Fermi velocity and density of states near the Fermi level calculated for crystals of space group Imm2

The Fermi velocity and density of states near the Fermi level of 9 crystals of space group Imm2, calculated at the PBEsol level with FLEUR MaX-R8.1, are listed in the table. Mean atomic masses were obtained from the formulae rather than from the calculations.

```
crystal,mean Fermi velocity (×10⁵ m/s),mean atomic mass (u),DOS within 0.2 eV of the Fermi level (states/eV per atom)
Ni3Au,1.803,93,1.652
Co3Pd,3.366,71,0.893
Ta2GeTe,3.783,141,0.248
VWN2,4.097,66,0.489
VMoN2,4.126,44,0.463
NbNiPt,4.506,116,0.692
AlNiCu,6.211,50,0.464
Al2NiCu,6.705,44,0.379
AlCuAg,10.964,66,0.224
```

A higher Fermi velocity is generally accompanied by a lower density of states near the Fermi level, although the trend is not strict. This tendency is not followed by NbNiPt and Ta2GeTe. Although the Fermi velocity of NbNiPt is higher (4.506 ×10⁵ m/s against 3.783 ×10⁵ m/s), its density of states near the Fermi level of 0.692 states/eV per atom is higher than the 0.248 states/eV per atom of Ta2GeTe.